Maximum atomic spin moment, change in volume per atom, density of states near the Fermi level and distance to the site's neighbours computed for point defects in crystals that contain chromium

For 8 point defects in crystals that contain chromium, maximum atomic spin moment, change in volume per atom, density of states near the Fermi level and distance to the site's neighbours were computed at the PBE level with Quantum ESPRESSO 7.5, as listed below.

| crystal | crystal structure | defect | max. spin moment of an atom (μB) | change in volume (%) | DOS within 0.4 eV of the Fermi level (states/eV per atom) | mean distance to neighbours (Å) |
|---|---|---|---|---|---|---|
| YCrO4 | I4_1/a | La-doped, cell of 24 atoms | 0.8 | 3.354 | 0.34 | 2.49 |
| CrC | rock salt | Nb-doped, cell of 32 atoms | 1.3 | 2.356 | 0.79 | 2.14 |
| Hf2CrN3 | P-3m1 | 25% Zr | 1.9 | 0.619 | 0.32 | 2.28 |
| Zr2HfCrN4 | R3m | Mo-doped, cell of 32 atoms | 2.0 | 1.105 | 0.32 | 2.22 |
| CrTeC | Pmn2_1 | 12.5% N | 2.2 | 0.141 | 0.42 | 2.09 |
| LaCrSb3 | Pbcm | 25% V | 2.7 | 0.156 | 0.56 | 2.83 |
| Cr5Te8 | P-3m1 | 10% V | 3.1 | -0.357 | 0.45 | 2.82 |
| MnCrSb2 | P-3m1 | 25% V | 3.2 | 0.663 | 0.67 | 2.78 |

The change in volume per atom and the maximum atomic spin moment tend to move in opposite directions across the table. The trend breaks for MnCrSb2 with 25% V and CrTeC with 12.5% N. Although the change in volume per atom of MnCrSb2 with 25% V is larger, at 0.663 % against 0.141 %, its maximum atomic spin moment of 3.2 μB is larger than the 2.2 μB of CrTeC with 12.5% N. Of all entries, MnCrSb2 with 25% V reaches the largest maximum atomic spin moment (3.2 μB), while La-doped YCrO4 has the smallest (0.8 μB).